The table below lists the linear thermal expansion coefficient at 300 K and heat capacity at 300 K of 9 crystals that contain indium, calculated with PBEsol in Quantum ESPRESSO 7.5.

| crystal | structure | linear thermal expansion at 300 K (×10⁻⁶/K) | isobaric heat capacity at 300 K (J/(K·mol of atoms)) |
|---|---|---|---|
| ScAlInN3 | P3m1 | 9 | 19.55 |
| Al3InP4 | I-42m | 3 | 21.16 |
| AlIn2As3 | I-4m2 | 5 | 23.32 |
| In2SbAs | P-4m2 | 5 | 24.07 |
| GaInSb2 | P-4m2 | 6 | 24.10 |
| ScAlIn2 | P4/mmm | 17 | 24.74 |
| InPd3 | Cu3Au type | 12 | 25.18 |
| HfInPd2 | Heusler | 12 | 25.32 |
| ScInAu2 | Heusler | 15 | 25.34 |

In most cases a crystal with a larger linear thermal expansion coefficient at 300 K than another also has a higher heat capacity at 300 K. Not every pair follows this. For ScAlInN3 and In2SbAs the linear thermal expansion coefficient at 300 K is 9 ×10⁻⁶/K and 5 ×10⁻⁶/K, and the heat capacity at 300 K is 19.55 J/(K·mol of atoms) and 24.07 J/(K·mol of atoms), so ScAlInN3 has the larger linear thermal expansion coefficient at 300 K but the lower heat capacity at 300 K.

Likewise, ScAlIn2 has a larger linear thermal expansion coefficient at 300 K than HfInPd2 (17 ×10⁻⁶/K and 12 ×10⁻⁶/K), while its heat capacity at 300 K is lower (24.74 J/(K·mol of atoms) and 25.32 J/(K·mol of atoms)). Take the 3 crystals that contain scandium. Their mean linear thermal expansion coefficient at 300 K is 14 ×10⁻⁶/K, against 7 ×10⁻⁶/K for the others.